### Table of densities for crystals of three elements

We computed the densities of 10 crystals of three elements at the r2SCAN+D3(BJ) level in VASP 6.6.1, and the table gathers the values. The mean atomic mass in the table is not a calculated quantity. It follows directly from the chemical formula.

```
crystal	density (g/cm³)	mean atomic mass (u)
SiSeS (Pccm)	2.958	46.4
ZrSnS4 (Cm)	4.046	56.4
Al3InSb4 (P-43m)	4.663	85.4
AlIn3Se4 (P1)	5.034	85.9
Zr2TeSe3 (Cm)	5.590	91.2
CdSnAs2 (P-4m2)	5.670	95.2
GaTlS2 (P-6m2)	5.749	84.6
InSb3Te6 (Pm)	6.389	124.6
Bi4Te3Se3 (C2/m)	7.542	145.6
Hg4Te3S (I-42m)	7.792	152.2
```

Broadly, where the density is higher, the mean atomic mass is higher too. GaTlS2 and AlIn3Se4 run against this pattern. GaTlS2 has the higher density (5.749 g/cm³ vs. 5.034 g/cm³), and still its mean atomic mass, 84.6 u, is lower than the 85.9 u found for AlIn3Se4. Since density is the mean atomic mass divided by the volume per atom, the more spacious packing of AlIn3Se4 (28.339 Å³, against 24.424 Å³ for GaTlS2) explains why it is less dense despite its heavier atoms. The 4 crystals that contain tellurium have a mean density of 6.828 g/cm³, compared with 4.687 g/cm³ for the rest.